## Films that contain zirconium: density of states near the Fermi level and mean nearest-neighbour distance

The density of states near the Fermi level and mean nearest-neighbour distance of 10 films that contain zirconium in this table come from PBEsol calculations in VASP.

| crystal | crystal structure | film | DOS within 0.2 eV of the Fermi level (states/eV per atom) | mean nearest-neighbour distance (Å) |
|---|---|---|---|---|
| Zr3Nb2(0001) | – | 13 Å, Nb at the surface | 1.745 | 2.97 |
| Zr5Hf3Ga2(11-20) | – | 8 Å, Ga at the surface | 1.362 | 2.93 |
| MgZrInRu(110) | P4mm | 11.6 Å | 0.713 | 2.74 |
| ZrHf3Al4(110) | – | 12 Å, Zr at the surface | 0.916 | 2.72 |
| ZrHfNi2(010) | – | 10 Å, Hf at the surface | 0.914 | 2.60 |
| ZrSi2(001) | Fddd | 11.2 Å | 0.465 | 2.57 |
| Zr2SnC(11-20) | P6_3/mmc | 8.4 Å | 0.500 | 2.41 |
| Zr3AsN2(10-10) | – | 8 Å, As at the surface | 0.490 | 2.34 |
| Zr2Hf2CN3(11-20) | P-3m1 | 7.9 Å | 0.559 | 2.16 |
| Zr2VN3(010) | Immm | 8.9 Å | 0.545 | 2.13 |

A larger mean nearest-neighbour distance is mostly found in crystals whose density of states near the Fermi level is higher. An exception: Zr2Hf2CN3(11-20) has a higher density of states near the Fermi level than ZrSi2(001) (0.559 states/eV per atom against 0.465 states/eV per atom), while its mean nearest-neighbour distance is smaller (2.16 Å against 2.57 Å). The density of states near the Fermi level is highest for Zr3Nb2(0001), at 1.745 states/eV per atom, and lowest for ZrSi2(001), at 0.465 states/eV per atom. Split by whether they contain nitrogen, the crystals give mean density of states near the Fermi level values of 0.531 states/eV per atom (3 crystals) and 0.945 states/eV per atom (the rest).